Computed values: mean nearest-neighbour distance and formation energy of crystals of space group Cmc2_1

Below you will find 6 crystals of space group Cmc2_1. Their mean nearest-neighbour distance and formation energy were calculated with PET-MAD-S 1.6+D3(BJ), and UPET was the program used.

| crystal | mean nearest-neighbour distance (Å) | formation energy (eV/atom) |
|---|---|---|
| In2Te5 | 2.8156 | -0.32 |
| AlGa2As3 | 2.4424 | -0.48 |
| ZnCd2Te3 | 2.6931 | -0.55 |
| Cu2SiS3 | 2.1652 | -0.61 |
| Al3GaP2N2 | 2.0299 | -0.85 |
| AsNF2 | 1.7091 | -1.09 |

Next, compare mean nearest-neighbour distance and formation energy. In this table, a larger mean nearest-neighbour distance usually goes along with a higher formation energy. Exceptions do occur, such as ZnCd2Te3 compared with AlGa2As3. With 2.6931 Å against 2.4424 Å, ZnCd2Te3 has the larger mean nearest-neighbour distance, but its formation energy (-0.55 eV/atom) is lower than that of AlGa2As3 (-0.48 eV/atom). Among these crystals, In2Te5 has the highest formation energy (-0.32 eV/atom). The lowest value, -1.09 eV/atom, is found for AsNF2.